Computed maximum shift of a host atom, defect formation energy and outward shift of the neighbours for a set of point defects in crystals that contain oxygen

For 11 point defects in crystals that contain oxygen, the maximum shift of a host atom, defect formation energy and outward shift of the neighbours were calculated with PBEsol. The program used was the unnamed code. The table below shows the results.

\begin{tabular}{lrrrrr}
\hline
crystal & crystal structure & defect & max. shift of a host atom (Å) & defect formation energy (eV) & mean outward shift of neighbours (Å) \\
\hline
SiGeSn2O8 & P2/m & Si-on-Ge antisite, cell of 48 atoms & 0.090 & -2.614 & -0.08 \\
ScTaO4 & P2/c & Ta-on-Sc antisite, cell of 24 atoms & 0.097 & 4.607 & -0.06 \\
LaTaSi2O8 & I-4m2 & La vacancy, cell of 47 atoms & 0.137 & 14.255 & -0.02 \\
Li2TaNbO6 & R3 & Li vacancy (site 1 of 2), cell of 39 atoms & 0.145 & 5.164 & 0.11 \\
Mg2HfSiO6 & R3 & Mg-on-Si antisite, cell of 40 atoms & 0.247 & 5.619 & 0.21 \\
K2WO4 & C2/m & K vacancy (site 2 of 2), cell of 27 atoms & 0.306 & 5.195 & 0.10 \\
MgV2O6 & Amm2 & O vacancy (2-fold site), cell of 35 atoms & 0.485 & 4.784 & 0.19 \\
Si6GeSnO16 & C2 & O vacancy (site 4 of 8), cell of 23 atoms & 0.497 & 3.416 & -0.07 \\
BaTa3O6 & R3m & Ta vacancy, cell of 29 atoms & 0.586 & 0.095 & 0.30 \\
KBi2SbO6 & R3 & Bi vacancy (site 1 of 2), cell of 39 atoms & 1.023 & 4.939 & 0.30 \\
PbSb2S3O3 & Cm & Sb vacancy, cell of 26 atoms & 1.755 & 4.157 & 0.47 \\
\hline
\end{tabular}

In general, the outward shift of the neighbours is larger where the maximum shift of a host atom is larger, although there are exceptions. The O vacancy in Si6GeSnO16 and the Li vacancy in Li2TaNbO6 do not follow this tendency. The O vacancy in Si6GeSnO16 has the larger maximum shift of a host atom (0.497 Å against 0.145 Å), but its outward shift of the neighbours is smaller (-0.07 Å against 0.11 Å). Two conventions apply to the defect energies: the defects are neutral, and atoms are exchanged with the pure elements.